Crystals of space group P4/mbm: net spin moment per atom and volume per atom

Here we consider 10 crystals of space group P4/mbm and report their net spin moment per atom and volume per atom, which were calculated at the PBE+U level with VASP. Note that the mean atomic mass is determined by the composition, not by the calculations.

```
crystal	net moment per atom (μB)	volume per atom (Å³)	mean atomic mass (u)
Eu2CdAg2	2.9	28.87	126
Eu2Ni2Sn	2.8	22.47	108
Eu5Ga2B8	2.4	17.10	66
Gd2FeRh5B2	1.0	14.58	91
GdCd2Pt9	0.6	18.14	178
CsRb2FeF5	0.4	21.71	51
EuIn2Ni9	0.3	13.98	76
RbK2CoF5	0.3	18.69	35
Rb3NiF5	0.2	20.33	46
Rb3VF7	0.1	18.82	40
```

Crystals with a higher mean atomic mass tend to have a larger net spin moment per atom as well. Not every pair follows this pattern. Although GdCd2Pt9 has a higher mean atomic mass than Eu2Ni2Sn, 178 u versus 108 u, its net spin moment per atom of 0.6 μB is smaller than that of Eu2Ni2Sn, which is 2.8 μB. The 4 crystals that contain europium have a mean net spin moment per atom of 2.1 μB, compared with 0.4 μB for the rest.